Listed are 7 films that contain silicon. For each, work function and density of states near the Fermi level were calculated with PBEsol, using VASP 6.6.1. Crystal structures were relaxed with PBE before these calculations.

| crystal | crystal structure | film | work function (eV) | DOS within 0.2 eV of the Fermi level (states/eV per atom) |
|---|---|---|---|---|
| LuSi2(11-20) | P6/mmm | 4.1 Å | 4.55 | 0.773 |
| CoAuSi2(010) | Pmn2_1 | 5.5 Å | 5.07 | 0.768 |
| MnSi(001) | P2_13 | 6.8 Å | 4.35 | 0.618 |
| W2Si3Ge(010) | Amm2 | 11.5 Å | 4.45 | 0.566 |
| CaSi2(11-20) | CdI2 type | 3.9 Å | 4.22 | 0.414 |
| WSi2(001) | I4/mmm | 15.7 Å | 4.55 | 0.399 |
| NbW2Si6(100) | C2/m | 11.9 Å | 4.91 | 0.358 |

There is no evident relation between density of states near the Fermi level and work function among these crystals. The largest value of work function belongs to CoAuSi2(010) (5.07 eV), the smallest to CaSi2(11-20) (4.22 eV).